## Calculation record: effective electron mass, effective hole mass and band gap of crystals of space group P-3m1

Calculations with r2SCAN+rVV10 in VASP gave the effective electron mass, effective hole mass and band gap of 8 crystals of space group P-3m1, which the table reports. The crystal structures were relaxed beforehand with rev-vdW-DF2. The mean atomic mass is taken from the formula, not calculated.

```
crystal     electron mass (mₑ)  hole mass (mₑ)  band gap (eV)  mean atomic mass (u)
In2Ge2O5                 0.208            1.19           0.46                 50.54
Ge2Sb2S5                 0.230            0.30           0.49                 61.01
PtSn2Se2S4               0.351            1.12           0.58                 79.85
Ga2Ge2O5                 0.892            1.11           0.79                 40.52
ZrSnS4                   0.510            0.77           1.13                 56.36
NiH2O2                   1.564            1.28           2.52                 18.54
MgIn2H8                  0.580            1.14           3.50                 23.82
MgGa2H8                  0.476            1.25           4.10                 15.62
```

The band gap is largest for MgGa2H8, at 4.10 eV, and smallest for In2Ge2O5, at 0.46 eV. Crystals with a higher mean atomic mass tend to have a smaller band gap. Compared with In2Ge2O5, PtSn2Se2S4 has a higher mean atomic mass (79.85 u against 50.54 u) but a band gap that is larger (0.58 eV against 0.46 eV). This pair runs against the tendency.